For 9 crystals that contain indium, formation energy and density of states near the Fermi level as calculated with PBE using Quantum ESPRESSO. The mean atomic mass is not a calculated result. It follows from the formula.

| crystal | structure | mean atomic mass (u) | formation energy (eV/atom) | DOS within 0.2 eV of the Fermi level (states/eV per atom) |
|---|---|---|---|---|
| InBSbN | R3m | 65.35 | 0.1357 | 0.14 |
| In2Fe3 | R-3m | 79.43 | 0.1324 | 0.98 |
| Ga2In3 | I4/mmm | 96.78 | 0.0193 | 0.48 |
| InAuSb2 | C2/m | 138.83 | -0.0152 | 0.48 |
| In4AsP2N | R3m | 76.27 | -0.0204 | 0.09 |
| In2Au3Bi | C2/m | 171.59 | -0.0446 | 0.41 |
| In2Au | P4/nmm | 142.20 | -0.0658 | 0.39 |
| Ga3InSb2P2 | R3m | 78.68 | -0.1951 | 0.04 |
| LiInPCl | P-6m2 | 47.05 | -0.3843 | 0.88 |

Formation energy ranges from -0.3843 eV/atom for LiInPCl to 0.1357 eV/atom for InBSbN. Density of states near the Fermi level and formation energy show no clear relation in this table. Crystals that contain phosphorus (3 of them) average -0.1999 eV/atom in formation energy, against 0.0270 eV/atom for the others.